For 14 crystals that contain cadmium, the table gives the minimum direct gap and formation energy as calculated in SIESTA 5.4.2 at the PBEsol+D3(BJ) level. Mean atomic masses need no calculation of the kind above. They are read off the chemical formula.

| crystal | structure | mean atomic mass (u) | minimum direct gap (eV) | formation energy (eV/atom) |
|---|---|---|---|---|
| NaCdCO3F | P-6m2 | 31 | 2.270 | −1.755 |
| KCdCO3F | P-6m2 | 33 | 2.075 | −1.855 |
| RbCdCO3F | P-6m2 | 40 | 1.868 | −1.844 |
| CsCdCO3F | P-6m2 | 46 | 1.631 | −1.822 |
| CdF2 | fluorite | 50 | 3.470 | −2.252 |
| NaCdHBr2 | Pmmm | 59 | 2.401 | −1.028 |
| CdZnS2 | R3m | 60 | 1.524 | −0.741 |
| Mg2ZnCdSe4 | P3m1 | 68 | 1.468 | −0.827 |
| CdS | wurtzite | 72 | 1.347 | −0.690 |
| AlCdAsSe | R3m | 73 | 1.324 | −0.428 |
| Cd2HgSeS2 | Cm | 95 | 0.490 | −0.531 |
| Zn3Cd3Te5S | P3m1 | 100 | 0.581 | −0.239 |
| Cd2TeSe | Pmn2_1 | 108 | 0.500 | −0.340 |
| ZnCdTe2 | P3m1 | 108 | 0.952 | −0.166 |

The formation energy and the mean atomic mass tend to rise together: a higher formation energy usually comes with a higher mean atomic mass. The tendency does not hold for NaCdCO3F and CdF2. Although NaCdCO3F has a higher formation energy (−1.755 eV/atom against −2.252 eV/atom), its mean atomic mass of 31 u is lower than the 50 u of CdF2. Down the group, the formation energy changes direction along the way: NaCdCO3F −1.755 eV/atom, KCdCO3F −1.855 eV/atom, RbCdCO3F −1.844 eV/atom, CsCdCO3F −1.822 eV/atom.